**Calculated minimum optical phonon frequency, elastic constant C44 and elastic constant C11 of crystals of space group P6_3mc**

The table lists the minimum optical phonon frequency, elastic constant C44 and elastic constant C11 of 6 crystals of space group P6_3mc, calculated with rev-vdW-DF2 in VASP.

```
crystal  min. optical phonon at Γ (cm⁻¹)  C44 (GPa)  C11 (GPa)
LaTeCl                             44.17         21         61
MoTeSe                             26.56         19        150
ReTeS                              20.35         16        128
Ga2TeSe                            20.88          8         76
Al2TeSe                            19.00          8         78
In2TeSe                            18.57          8         52
```

Across the table the minimum optical phonon frequency ranges from 18.57 cm⁻¹ for In2TeSe to 44.17 cm⁻¹ for LaTeCl. Sorting by elastic constant C44 roughly sorts by minimum optical phonon frequency too: a higher elastic constant C44 mostly goes with a higher minimum optical phonon frequency. An exception appears with ReTeS, whose elastic constant C44 of 16 GPa exceeds that of Ga2TeSe (8 GPa). Its minimum optical phonon frequency, 20.35 cm⁻¹, is nevertheless lower than that of Ga2TeSe, 20.88 cm⁻¹. Down the group, the minimum optical phonon frequency goes up at some steps and down at others (Al2TeSe 19.00 cm⁻¹, Ga2TeSe 20.88 cm⁻¹, In2TeSe 18.57 cm⁻¹).